Table of density of states near the Fermi level and surface energy, films that contain barium

Set: 15 films that contain barium. Quantities: density of states near the Fermi level and surface energy. Source: PBEsol calculations in Quantum ESPRESSO 7.5.

| crystal | crystal structure | film | DOS within 0.2 eV of the Fermi level (states/eV per atom) | surface energy (J/m²) |
|---|---|---|---|---|
| Ba2PdO3(001) | Immm | 6.6 Å | 0.2 | 0.484 |
| BaCaSi4(110) | C222_1 | 13.0 Å | 0.3 | 0.769 |
| BaGe2(110) | I4_1/amd | 8.3 Å | 0.4 | 0.613 |
| BaIn4(100) | I4/mmm | 9.9 Å | 0.5 | 0.581 |
| BaRh2As2(101) | I4/mmm | 11.5 Å | 0.5 | 0.956 |
| BaNbMnAs2(100) | I-4m2 | 4.0 Å | 0.5 | 1.197 |
| Ba2LiOsO6(110) | Fm-3m | 5.7 Å | 0.5 | 0.673 |
| BaNiAgP2(100) | I-4m2 | 6.2 Å | 0.6 | 0.642 |
| BaSrSi4(100) | I-4m2 | 4.5 Å | 0.6 | 0.846 |
| BaCoNiAs2(100) | I-4m2 | 7.9 Å | 0.7 | 0.817 |
| BaSrRuO4(100) | I4mm | 9.7 Å | 0.7 | 1.103 |
| BaAl4(100) | I4/mmm | 4.5 Å | 0.7 | 0.943 |
| BaSi(001) | Cmcm | 4.1 Å | 1.1 | 0.632 |
| BaSr(010) | Cmmm | 13.4 Å | 1.2 | 0.386 |
| Ba3Sr(110) | Fm-3m | 10.3 Å | 1.3 | 0.369 |

Plotted against the surface energy, the density of states near the Fermi level shows no clear pattern. BaNiAgP2(100) and BaSi(001) have nearly the same surface energy, 0.642 J/m² and 0.632 J/m². Their density of states near the Fermi level differs clearly: 0.6 states/eV per atom against 1.1 states/eV per atom. The surface energy spans from 0.369 J/m² for Ba3Sr(110) to 1.197 J/m² for BaNbMnAs2(100). Split the table by whether the crystals contain arsenic. The 3 that do have a mean surface energy of 0.990 J/m². The others have 0.670 J/m².